### Calculated band gap, density, effective electron mass and effective hole mass of crystals of space group P-43m

This table gives band gap, density, effective electron mass and effective hole mass for 7 crystals of space group P-43m, all values calculated with rev-vdW-DF2 in CP2K 2026.2.

```
crystal   band gap (eV)  density (g/cm³)  electron mass (mₑ)  hole mass (mₑ)
Mg3ZnSe4          1.898             3.59               0.152            0.39
MgZn3Se4          1.278             4.56               0.102            0.25
Mg3CdSe4          1.701             3.74               0.147            0.38
Mg3PbSe4          1.145             4.05               0.444            0.71
Mg3HgSe4          1.159             4.36               0.119            0.32
Zn3CdS4           1.546             4.23               0.143            0.34
Zn3CdTe4          0.830             5.45               0.065            0.16
```

The density ranges from 3.59 g/cm³ for Mg3ZnSe4 to 5.45 g/cm³ for Zn3CdTe4. A higher density tends to go with a smaller effective electron mass. Although the density of Mg3PbSe4 is higher than that of Mg3ZnSe4 (4.05 g/cm³ against 3.59 g/cm³), its effective electron mass is larger (0.444 mₑ against 0.152 mₑ).